We calculated ionisation energy, band gap and electron affinity for 8 films that contain aluminium. All values come from HSE06@PBE calculations carried out in GPAW. Structural relaxation was carried out in advance with PBE, and the values were calculated for those structures.

| crystal | crystal structure | film | ionisation energy (eV) | band gap (eV) | electron affinity (eV) |
|---|---|---|---|---|---|
| LaAlO3(100) | I4/mcm | 8.1 Å | 7.3 | 5.535 | 1.74 |
| AlGaSe3(010) | Cc | 13.7 Å | 6.6 | 2.307 | 4.27 |
| AlN(11-20) | wurtzite | 7.8 Å | 6.6 | 3.947 | 2.62 |
| AlGaInP3(11-20) | P3m1 | 6.0 Å | 5.9 | 1.305 | 4.62 |
| Al2GaAs2P(010) | Cm | 6.0 Å | 5.8 | 1.027 | 4.76 |
| AlGa2As3(11-20) | P3m1 | 4.1 Å | 5.8 | 2.394 | 3.37 |
| GaAlSb2(010) | Cm | 4.4 Å | 5.3 | 1.704 | 3.59 |
| YAl3N4(100) | C2/m | 19.8 Å | 4.4 | 2.207 | 2.20 |

On the whole, electron affinity and band gap move in opposite directions here: where the electron affinity is larger, the band gap is mostly smaller. The comparison of AlGa2As3(11-20) with YAl3N4(100) runs against the tendency: the electron affinity of AlGa2As3(11-20) is larger (3.37 eV against 2.20 eV), whereas its band gap is larger (2.394 eV against 2.207 eV). Averaged over the 5 crystals that contain gallium, the electron affinity is 4.12 eV, while the remaining crystals average 2.19 eV. Among these crystals, Al2GaAs2P(010) has the largest electron affinity, 4.76 eV, and LaAlO3(100) has the smallest, 1.74 eV.